Results for crystals that contain zinc: band gap, density and mean nearest-neighbour distance

Each of the 11 crystals that contain zinc in the table was calculated with r2SCAN in VASP 6.6.1, and the rows give the resulting band gap, density and mean nearest-neighbour distance.

```
crystal	band gap (eV)	density (g/cm³)	mean nearest-neighbour distance (Å)
ZnPb3Te4 (Cmmm)	0.00	7.768	3.078
ZnPbS2 (P4/mmm)	0.00	6.401	2.786
ZnTe (P6_222)	0.97	6.170	2.693
La2Zn6Si3Pb (P-6m2)	0.00	6.792	2.693
ZnSnTeSe (P3m1)	0.57	4.880	2.648
SrTiZnNi2 (Amm2)	0.00	5.753	2.486
ZnSe (P3m1)	1.88	5.273	2.453
ZnBeS2 (R3m)	3.31	3.384	2.163
ZnInB4 (Pmmm)	0.00	6.064	2.031
Zn4CdO5 (R3m)	0.53	5.942	1.983
Zn2Co3O8 (P6_3mc)	0.44	5.676	1.872
```

The density and the band gap move mostly in opposite directions: a higher density usually goes with a smaller band gap. The tendency does not hold for ZnTe compared with SrTiZnNi2. With 6.170 g/cm³ its density is higher than the 5.753 g/cm³ of SrTiZnNi2, while its band gap of 0.97 eV is larger than 0.00 eV. For the 3 crystals that contain lead, the band gap averages 0.00 eV. The others average 0.96 eV.